## Computed formation energy and minimum direct gap of crystals of three elements

I calculated the formation energy and minimum direct gap of 13 crystals of three elements with PBE+rVV10L in VASP 6.6.1. The results are in the table. Unlike the other columns, the mean atomic mass follows directly from the formula.

```json
[
  {"crystal": "VCoSi (half-Heusler)", "formation energy (eV/atom)": -0.56, "minimum direct gap (eV)": 1.035, "mean atomic mass (u)": 46},
  {"crystal": "TiSn2S6 (P-3m1)", "formation energy (eV/atom)": -0.75, "minimum direct gap (eV)": 0.587, "mean atomic mass (u)": 53},
  {"crystal": "Si3GeO8 (C2/m)", "formation energy (eV/atom)": -2.46, "minimum direct gap (eV)": 3.615, "mean atomic mass (u)": 24},
  {"crystal": "Zn2TeSe (P3m1)", "formation energy (eV/atom)": -0.51, "minimum direct gap (eV)": 0.426, "mean atomic mass (u)": 84},
  {"crystal": "LiTaO3 (R-3c)", "formation energy (eV/atom)": -2.76, "minimum direct gap (eV)": 3.292, "mean atomic mass (u)": 47},
  {"crystal": "PtSnS4 (P3m1)", "formation energy (eV/atom)": -0.44, "minimum direct gap (eV)": 1.511, "mean atomic mass (u)": 74},
  {"crystal": "MoTeSe (P-3m1)", "formation energy (eV/atom)": -0.44, "minimum direct gap (eV)": 1.237, "mean atomic mass (u)": 101},
  {"crystal": "HfSnO4 (P-4m2)", "formation energy (eV/atom)": -2.62, "minimum direct gap (eV)": 1.909, "mean atomic mass (u)": 60},
  {"crystal": "Sn2SeS (P2_1/m)", "formation energy (eV/atom)": -0.51, "minimum direct gap (eV)": 0.763, "mean atomic mass (u)": 87},
  {"crystal": "HgPbI4 (R-3m)", "formation energy (eV/atom)": -0.67, "minimum direct gap (eV)": 1.553, "mean atomic mass (u)": 153},
  {"crystal": "Ti2N2O (Cmc2_1)", "formation energy (eV/atom)": -1.86, "minimum direct gap (eV)": 2.157, "mean atomic mass (u)": 28},
  {"crystal": "Hf2N2O (Cmc2_1)", "formation energy (eV/atom)": -2.07, "minimum direct gap (eV)": 3.248, "mean atomic mass (u)": 80},
  {"crystal": "HfSi5N8 (I-4)", "formation energy (eV/atom)": -1.06, "minimum direct gap (eV)": 3.359, "mean atomic mass (u)": 31}
]
```

Si3GeO8 has the largest minimum direct gap in the table (3.615 eV). The smallest minimum direct gap belongs to Zn2TeSe (0.426 eV). There is a tendency for the minimum direct gap to be smaller in crystals whose formation energy is higher. An exception is PtSnS4: its formation energy is higher than that of TiSn2S6 (-0.44 eV/atom against -0.75 eV/atom), yet its minimum direct gap is larger (1.511 eV against 0.587 eV). The mean minimum direct gap is 2.844 eV for the 5 crystals that contain oxygen and 1.309 eV for the remainder.